### Refractive index and Debye temperature across crystals that contain nitrogen

Here are 13 crystals that contain nitrogen, each with its refractive index and Debye temperature. The numbers come from calculations with PBEsol, run in the unnamed code.

| crystal | structure | long-wavelength refractive index | elastic Debye temperature (K) |
|---|---|---|---|
| Si3N4 | I-43d | 2.2 | 1010.08 |
| Si3Ge3N8 | R-3m | 2.5 | 979.64 |
| AlN | wurtzite | 2.1 | 914.50 |
| SiBPN4 | R3 | 2.0 | 858.91 |
| Si3GeN4O2 | P1 | 1.9 | 716.15 |
| Sc2AlIn2N5 | C2/m | 3.0 | 665.04 |
| AlGa4N5 | R3m | 2.4 | 650.81 |
| Sc2AlIn2N5 | R3m | 2.9 | 644.32 |
| Sc3GaIn2N6 | C2/m | 3.0 | 610.70 |
| ScInN2 | R-3m | 3.0 | 594.69 |
| Si2GeSn3N8 | Pm | 2.4 | 441.51 |
| Zn2CdC3N6 | C2/m | 2.2 | 391.97 |
| ZnH4SeN2 | P2_1 | 2.1 | 300.47 |

For this set of crystals, the Debye temperature does not track the refractive index. The 4 crystals that contain indium have a mean refractive index of 3.0. The others average 2.2.